The maximum atomic spin moments of 15 crystals of three elements were calculated with AM05, using VASP, and are given in the table. Structures were relaxed beforehand with PBEsol. Mean atomic mass is taken from the formula alone.

| crystal | mean atomic mass (u) | max. spin moment of an atom (μB) |
|---|---|---|
| FeBO3 (R-3c) | 22.9 | 3.9 |
| Fe2CoPt (P4/mmm) | 91.4 | 2.6 |
| MnFe2Co2 (Fmm2) | 56.9 | 2.5 |
| K3MoCl6 (Fm-3m) | 42.6 | 2.4 |
| Fe2PtOs (P4/mmm) | 124.2 | 2.4 |
| Mn2CoNi (Pmmm) | 56.9 | 2.1 |
| Mn3CuC (Pm-3m) | 48.1 | 2.1 |
| VGaO3 (R-3) | 33.7 | 1.8 |
| NbVO4 (Cm) | 34.6 | 1.6 |
| Ni3TeO6 (R3) | 40.0 | 1.6 |
| TiGaO3 (R3c) | 33.1 | 0.8 |
| CoIrW (Imma) | 145.0 | 0.8 |
| Ta3FeS6 (P6_322) | 79.1 | 0.3 |
| Co5Ni3Ge4 (Pmm2) | 63.4 | 0.2 |
| VW3N4 (P3m1) | 82.3 | 0.0 |

Sorting by mean atomic mass gives no clear trend in maximum atomic spin moment. For the 5 crystals that contain iron, mean maximum atomic spin moment is 2.3 μB. For all others it is 1.3 μB.